**Computed values for crystals of space group R3m that contain oxygen: formation energy and volume per atom**

The table below lists the formation energy and volume per atom of 8 crystals of space group R3m that contain oxygen, all calculated with PBE+U in VASP.

```
crystal     formation energy (eV/atom)  volume per atom (Å³)
SrV6Pb2O18                      -2.328                  13.9
LiCr11O17                       -2.164                  12.9
KCr11O17                        -2.181                  12.9
NaCr11O17                       -2.168                  12.9
RbCr11O17                       -2.187                  13.0
Cr11AgO17                       -2.050                  12.7
Fe2Co3AgO8                      -1.283                  10.5
Ba3Mn2CrO9                      -2.511                  13.5
```

The largest volume per atom in the table belongs to SrV6Pb2O18 (13.9 Å³), while Fe2Co3AgO8 has the smallest (10.5 Å³). Crystals with a higher formation energy tend to have a smaller volume per atom, although the relation is not strict. A case that does not fit is that of SrV6Pb2O18 and Ba3Mn2CrO9. The formation energy is -2.328 eV/atom for SrV6Pb2O18 and -2.511 eV/atom for Ba3Mn2CrO9, and the volume per atom is 13.9 Å³ and 13.5 Å³, so the crystal with the higher formation energy here has the larger volume per atom.